### Minimum optical phonon frequency and volume per atom for a set of crystals that contain titanium

Calculated minimum optical phonon frequency and volume per atom are given for 13 crystals that contain titanium. The calculations used PBEsol and were run in VASP 6.6.1. The mean atomic mass requires no calculation beyond the formula of each crystal.

```
crystal        structure  mean atomic mass (u)  min. optical phonon at Γ (cm⁻¹)  volume per atom (Å³)
TiNb2C3            P-3m1                    45                           134.98                10.652
TiTa3Ru2          P4/mmm                   132                            87.09                15.854
Ti2CuRu             P4mm                    65                           152.79                14.058
Ca2TiSiO6         P4/mmm                    25                            31.58                10.301
TiS              WC type                    40                           345.66                14.318
TiRhSb      half-Heusler                    91                           208.73                18.607
Zr2HfTiO8           C2/m                    45                            77.85                12.027
Ti3CN2              Immm                    31                           251.58                 9.494
YTiGa             P4/nmm                    69                            96.48                20.932
Ti4AlSiN2          P-6m2                    34                           113.99                12.457
ZrHfTi2O8           Cmmm                    41                          -169.35                11.436
SrCaTiSnO6          P4mm                    39                          -103.38                12.534
TiTaSi2            P-6m2                    71                           134.77                15.124
```

In this table the minimum optical phonon frequency is highest for TiS and lowest for ZrHfTi2O8, with values of 345.66 cm⁻¹ and -169.35 cm⁻¹. In these data the volume per atom is not a useful indicator of the minimum optical phonon frequency. The 4 crystals that contain oxygen have a mean minimum optical phonon frequency of -40.83 cm⁻¹. For the others the mean is 169.56 cm⁻¹. In the table below, imaginary phonon frequencies are listed as negative numbers. Any such mode indicates that the structure as given is not stable.